Computed minimum direct gaps of crystals that contain niobium

Below are 7 crystals that contain niobium. Their minimum direct gaps come from HSE03 calculations carried out in the unnamed code. All structures were taken after a relaxation with PBEsol. The mean atomic mass needs no calculation beyond the formula itself. Not all of these crystals have been made, and calculations like these cannot show whether they can be.

```
crystal             minimum direct gap (eV)  mean atomic mass (u)
LaNbO4 (P2_1)                         4.788                 49.30
YNbO4 (P2_1)                          4.129                 40.97
Lu2NbVO8 (I-4)                        4.060                 51.81
Nb2O5 (Cmmm)                          3.327                 37.97
Li2NbBiO6 (R-3)                       2.896                 41.18
Ba2ScNbO6 (P4/mmm)                    1.740                 50.85
NbSbO4 (Cmmm)                         1.028                 46.44
```

No clear link between minimum direct gap and mean atomic mass can be seen in these values. Although the minimum direct gap of YNbO4 (4.129 eV) is close to that of Lu2NbVO8 (4.060 eV), their mean atomic masses differ clearly: 40.97 u against 51.81 u.